On the shear modulus, maximum zone-centre phonon frequency without LO shift and volume per atom of crystals that contain iridium

Set out below are the shear modulus, maximum zone-centre phonon frequency without LO shift and volume per atom of 13 crystals that contain iridium. Every value was calculated with SevenNet, using SevenNet-l3i5.

```
crystal             shear modulus (GPa)  max. phonon at Γ, no LO shift (cm⁻¹)  volume per atom (Å³)
Ir3Sn2S2 (R-3m)                    35.0                                   349                18.525
Sc2V2CuIr (P4/mmm)                 29.5                                   271                16.363
NiIrGe2 (Pmn2_1)                   38.8                                   254                14.882
Mn2HgIr4Ge (R-3m)                  32.1                                   315                14.797
TiCoIrSi2 (Cmme)                   47.3                                   550                14.006
TaCoNiIr (Pmmm)                    67.5                                   227                13.302
Al3NiIrRu (P4mm)                   59.6                                   391                13.233
TiNi2IrSi4 (Pm)                    50.2                                   445                12.929
AlNiCuIr (R3m)                     32.5                                   344                12.614
Na4IrRuO6 (C2)                     42.6                                   515                11.741
TiIr3O8 (C2/m)                     70.4                                   708                10.970
TiIrO4 (P2_1/c)                    75.8                                   692                10.925
GaIrO4 (I4_1md)                    81.4                                   707                10.729
```

In most cases, the crystal with the higher shear modulus of a given pair is the one with the smaller volume per atom. Compare TiCoIrSi2 with AlNiCuIr: the shear modulus is higher for TiCoIrSi2 (47.3 GPa, against 32.5 GPa), whereas the volume per atom is larger (14.006 Å³, against 12.614 Å³). No crystal in the table exceeds GaIrO4 in shear modulus (81.4 GPa), and none falls below Sc2V2CuIr (29.5 GPa).